This table lists the band gaps of 8 crystals of four elements, calculated with SCAN in GPAW. Prior to these calculations, all structures had been relaxed using PBEsol. The mean atomic mass is determined by the formula and is therefore independent of the method used.

| crystal | structure | band gap (eV) | mean atomic mass (u) |
|---|---|---|---|
| Sr2YTaF12 | C222 | 5.1 | 42.07 |
| Sc2GaInO6 | R3 | 4.4 | 37.04 |
| Sr2ZrTiO6 | Fm-3m | 3.0 | 41.03 |
| ScGaCu2O4 | P-3m1 | 1.3 | 38.22 |
| AlIn4SbP4 | I-4 | 1.2 | 73.19 |
| Cs2YAgCl6 | P4/mmm | 0.6 | 67.53 |
| Ga3InB2P6 | P3m1 | 0.4 | 44.29 |
| AlGaW4C2 | P-6m2 | 0.0 | 107.01 |

In general, a higher mean atomic mass is accompanied by a smaller band gap, with some exceptions. Sr2YTaF12 and ScGaCu2O4 run against the tendency: with a mean atomic mass of 42.07 u against 38.22 u, Sr2YTaF12 has the higher mean atomic mass, whereas its band gap, 5.1 eV against 1.3 eV, is larger.

A further exception concerns AlIn4SbP4 and Ga3InB2P6. AlIn4SbP4 has the higher mean atomic mass (73.19 u against 44.29 u), yet its band gap is larger (1.2 eV against 0.4 eV). Sr2YTaF12 shows the largest band gap in the set, 5.1 eV, while AlGaW4C2 shows the smallest, 0.0 eV.